Formation energy, elastic constant C44 and elastic constant C11 for a set of crystals of space group P4mm

The table below lists formation energy, elastic constant C44 and elastic constant C11 for 11 crystals of space group P4mm. All values were calculated at the PET-MAD-S 1.6 level with UPET 0.3.1.

<table>
<tr><th>crystal</th><th>formation energy (eV/atom)</th><th>C44 (GPa)</th><th>C11 (GPa)</th></tr>
<tr><td>CsY2AsC</td><td>−0.525</td><td>7</td><td>70</td></tr>
<tr><td>Cs2Mg2SbP</td><td>−0.752</td><td>14</td><td>53</td></tr>
<tr><td>BaPd2SeC</td><td>−0.272</td><td>15</td><td>39</td></tr>
<tr><td>Ca4InBi</td><td>−0.651</td><td>21</td><td>37</td></tr>
<tr><td>Au3PtIr2</td><td>0.091</td><td>33</td><td>293</td></tr>
<tr><td>LaYPt4Ge4</td><td>−0.980</td><td>36</td><td>159</td></tr>
<tr><td>Cu3Ag3Au2</td><td>−0.001</td><td>50</td><td>152</td></tr>
<tr><td>MgV3Cu3Pd</td><td>0.076</td><td>81</td><td>162</td></tr>
<tr><td>Nb2Ge2BiSb</td><td>−0.259</td><td>92</td><td>176</td></tr>
<tr><td>YSc2InN4</td><td>−1.558</td><td>129</td><td>354</td></tr>
<tr><td>WMoSi2Ge2</td><td>−0.159</td><td>161</td><td>346</td></tr>
</table>

No clear dependence of the formation energy on the elastic constant C11 can be read from the table.